Here we compare band gap, ionisation energy and electron affinity for 9 films that contain selenium. The values come from calculations with r2SCAN, run in VASP 6.6.1. The geometry was not relaxed here. That step used PBE beforehand.

```
crystal          crystal structure                     film  band gap (eV)  ionisation energy (eV)  electron affinity (eV)
NaLiSe(110)                      –  10 Å, Li at the surface          2.767                    5.48                   2.712
BiSeI(010)                    Pnma                    8.4 Å          2.214                    6.00                   3.787
ZnSe(110)              zinc blende                   12.2 Å          2.141                    6.01                   3.871
Cd5Te3Se2(110)                   –  12 Å, Se at the surface          1.369                    5.68                   4.308
Pb3TeSe2(100)                 Immm                   12.8 Å          1.323                    4.74                   3.417
Bi2Se3(100)                   Pnma                   17.5 Å          1.224                    5.58                   4.356
BaAg2SnSe4(001)               I222                   12.9 Å          0.920                    5.01                   4.090
Pd2TeSe3(100)                 P2_1                   12.1 Å          0.614                    4.98                   4.365
PtSnSe4(110)                  Imma                   10.9 Å          0.498                    5.75                   5.256
```

Of all the crystals here, PtSnSe4(110) has the largest electron affinity. Its value is 5.256 eV. The smallest electron affinity is that of NaLiSe(110), 2.712 eV. There is a tendency here. Crystals with a larger electron affinity mostly show a smaller band gap. Not every crystal fits. ZnSe(110) has a larger electron affinity than Pb3TeSe2(100) (3.871 eV against 3.417 eV), but a larger band gap (2.141 eV against 1.323 eV).